The basal-plane Drude plasma energy, Fermi velocity and c-axis product of resistivity and mean free path shown for the following 8 crystals of two elements were obtained by calculation, with AM05 as the method and VASP as the code. The mean atomic mass is not a result of the calculations. It follows directly from the formula.

| crystal | basal-plane Drude plasma energy (eV) | mean Fermi velocity (×10⁵ m/s) | mean atomic mass (u) | c-axis product of resistivity and mean free path (×10⁻¹⁶ Ω m²) |
|---|---|---|---|---|
| TaMo2 (CdI2 type) | 7.551 | 7.371 | 124 | 6.919 |
| NiRu (P4/mmm) | 7.764 | 3.703 | 80 | 4.441 |
| AlAu2 (I4/mmm) | 7.915 | 11.555 | 140 | 14.118 |
| ZnNi (P4/mmm) | 5.463 | 7.266 | 62 | 6.361 |
| MoP (WC type) | 5.319 | 6.396 | 63 | 8.821 |
| NiCu (P4/mmm) | 6.106 | 2.838 | 61 | 8.859 |
| AgAu (P4/mmm) | 8.411 | 12.021 | 152 | 9.788 |
| CuAu (P4/mmm) | 7.854 | 9.724 | 130 | 8.655 |

Of all entries, MoP shows the lowest basal-plane Drude plasma energy, 5.319 eV, while AgAu shows the highest, 8.411 eV. Crystals with a higher basal-plane Drude plasma energy tend to have a higher mean atomic mass as well. For NiCu and MoP, the relation is reversed. The basal-plane Drude plasma energy of NiCu is higher (6.106 eV against 5.319 eV), but its mean atomic mass is lower (61 u against 63 u). The basal-plane Drude plasma energy of NiRu, 7.764 eV, is close to the 7.854 eV of CuAu. Their values of the mean atomic mass are well apart, 80 u and 130 u. The 3 crystals that contain gold have a mean basal-plane Drude plasma energy of 8.060 eV, while the others have a mean of 6.441 eV.